We start with 11 films with (110) faces. Their work function, mean nearest-neighbour distance and density of states near the Fermi level were calculated with PBE in VASP, and the table shows the results.

```
crystal       crystal structure                   film  work function (eV)  mean nearest-neighbour distance (Å)  DOS within 0.2 eV of the Fermi level (states/eV per atom)
Al6Co(110)                 Immm                 11.3 Å               4.224                                2.626                                                       0.46
MgPb(110)                P4/mmm                 13.1 Å               3.821                                3.211                                                       0.48
Mg2Zn(110)                 C2/c                  8.6 Å               3.525                                2.882                                                       0.48
Al2CoAg(110)             P4/mmm                  4.1 Å               4.463                                2.535                                                       0.63
Ni2AuSn(110)            Heusler                  6.6 Å               4.751                                2.636                                                       0.76
CuW(110)                 P4/mmm                  7.5 Å               4.394                                2.573                                                       0.79
Ti2SiN(110)                   –  7 Å, N at the surface               3.406                                2.167                                                       0.91
CoNiCu(110)                I4mm                  8.8 Å               4.666                                2.436                                                       1.08
NiCu(110)                  C2/m                  9.6 Å               4.426                                2.435                                                       1.19
Ca(110)                     fcc                 13.5 Å               2.776                                3.833                                                       1.39
Ti2Cd(110)               I4/mmm                  4.1 Å               3.580                                2.773                                                       1.68
```

The density of states near the Fermi level is highest for Ti2Cd(110) (1.68 states/eV per atom) and lowest for Al6Co(110) (0.46 states/eV per atom). If you compare the work function with the density of states near the Fermi level crystal by crystal, no clear trend appears.